# Crystals of space group P4/mmm and their calculated maximum zone-centre phonon frequency without LO shift and mean nearest-neighbour distance

For 12 crystals of space group P4/mmm, the maximum zone-centre phonon frequency without LO shift and mean nearest-neighbour distance given here were obtained from PET-OMat-S calculations carried out with UPET. The calculations do not establish that each of these crystals can be made, and some of them have so far existed only on paper.

| crystal | max. phonon at Γ, no LO shift (cm⁻¹) | mean nearest-neighbour distance (Å) |
|---|---|---|
| Au4BN2Cl | 1412.0 | 2.03 |
| RbYV2O6 | 780.3 | 2.09 |
| TiAlCN | 595.4 | 2.11 |
| TiNb3CN3 | 553.5 | 2.21 |
| IrRuSi4 | 351.4 | 2.46 |
| Nb3Al5 | 316.3 | 2.78 |
| Ti2RhRu | 266.9 | 2.68 |
| Fe5Co2Ni2Pt | 255.1 | 2.48 |
| Cu7Ir | 240.0 | 2.56 |
| Zn2GaNi | 218.2 | 2.57 |
| TiNi | 203.0 | 2.60 |
| Rb2InAuI6 | 133.2 | 3.17 |

In general, a larger mean nearest-neighbour distance goes along with a lower maximum zone-centre phonon frequency without LO shift in this set. Nb3Al5 and Cu7Ir go against this: Nb3Al5 has the larger mean nearest-neighbour distance of the two (2.78 Å against 2.56 Å), yet its maximum zone-centre phonon frequency without LO shift is higher (316.3 cm⁻¹ against 240.0 cm⁻¹). Ti2RhRu and Zn2GaNi likewise depart from the tendency, since Ti2RhRu has the larger mean nearest-neighbour distance (2.68 Å versus 2.57 Å) while its maximum zone-centre phonon frequency without LO shift of 266.9 cm⁻¹ is higher than the 218.2 cm⁻¹ found for Zn2GaNi. The mean nearest-neighbour distance ranges from 2.03 Å for Au4BN2Cl up to 3.17 Å for Rb2InAuI6.